Here we have 13 crystals of space group I4/mmm, and the table gives their minimum optical phonon frequency, maximum zone-centre phonon frequency without LO shift, mean nearest-neighbour distance and density as we calculate them with SevenNet-0 in SevenNet.

| crystal | min. optical phonon at Γ (cm⁻¹) | max. phonon at Γ, no LO shift (cm⁻¹) | mean nearest-neighbour distance (Å) | density (g/cm³) |
|---|---|---|---|---|
| Na2Li2I2O | 31 | 552.06 | 2.343 | 3.4 |
| Ga3SbS4 | −127 | 159.55 | 2.758 | 4.5 |
| SrCaCr2O4 | −150 | 524.41 | 2.175 | 4.5 |
| Sr2TiN2F2 | −319 | 438.25 | 2.252 | 4.6 |
| Ge2SnO3 | −295 | 584.43 | 2.027 | 5.0 |
| Co2PdSi6 | 56 | 381.63 | 2.336 | 5.2 |
| LaC2 | 185 | 1667.82 | 1.745 | 5.3 |
| ScNi2Ge2 | 64 | 262.30 | 2.470 | 6.8 |
| V3Cu2 | 109 | 259.84 | 2.553 | 7.2 |
| In2Ni | 50 | 119.58 | 2.760 | 8.4 |
| Fe4CoNi3 | 90 | 288.68 | 2.516 | 8.4 |
| Fe2Ni5Ir | 66 | 265.12 | 2.514 | 10.8 |
| Nb2W2C3 | −55 | 584.74 | 2.158 | 11.4 |

When the mean nearest-neighbour distance goes up, the maximum zone-centre phonon frequency without LO shift mostly goes down. Na2Li2I2O breaks this: its mean nearest-neighbour distance is 2.343 Å against 2.252 Å for Sr2TiN2F2, so it has the larger mean nearest-neighbour distance, yet its maximum zone-centre phonon frequency without LO shift of 552.06 cm⁻¹ is higher than the 438.25 cm⁻¹ of Sr2TiN2F2.

Look at the phonon frequencies in this table. A negative number here stands for an imaginary frequency, and that tells us the structure is not stable in this form. We cannot tell from calculations of this kind whether each crystal here can actually be made, and some are known only on paper.